Using CP2K 2026.2 at the PBE level, we calculated the minimum direct gap, ionisation energy and electron affinity of 10 films that contain cadmium. The results are tabulated below. Structural relaxation was carried out separately, using PBEsol, before the properties were calculated.

```
crystal           crystal structure    film  minimum direct gap (eV)  ionisation energy (eV)  electron affinity (eV)
CdAs2O6(11-20)                P-31m   4.9 Å                      2.3                    7.63                     5.3
TaVCdO6(010)                     Cm   3.7 Å                      2.7                    7.51                     4.8
HfCdO3(11-20)                   R3c  11.0 Å                      2.4                    6.33                     4.0
ZnCdSeS(11-20)                 P3m1   8.1 Å                      2.0                    5.96                     3.9
Zn4CdSe5(11-20)                 R3m   8.1 Å                      1.9                    5.61                     3.7
Cd2TeSe(11-20)                 P3m1   6.7 Å                      1.8                    5.40                     3.6
CdTe(110)               zinc blende  11.5 Å                      1.5                    5.18                     3.7
Cd2PbS3(100)                   Imm2   8.4 Å                      1.9                    5.00                     3.2
CdPb3Te4(11-20)                R-3m   9.0 Å                      0.9                    4.35                     3.6
SrZnCdAs2(11-20)               P3m1   8.6 Å                      0.6                    3.93                     3.3
```

The largest electron affinity in the table belongs to CdAs2O6(11-20), at 5.3 eV, and the smallest to Cd2PbS3(100), at 3.2 eV. The electron affinity and the ionisation energy broadly move together: crystals with a larger electron affinity mostly show a higher ionisation energy. CdTe(110) and Cd2TeSe(11-20) go against this tendency. CdTe(110) has the larger electron affinity (3.7 eV against 3.6 eV), yet its ionisation energy is lower (5.18 eV against 5.40 eV). The mean electron affinity is 4.7 eV among the 3 crystals that contain oxygen and 3.6 eV among the rest.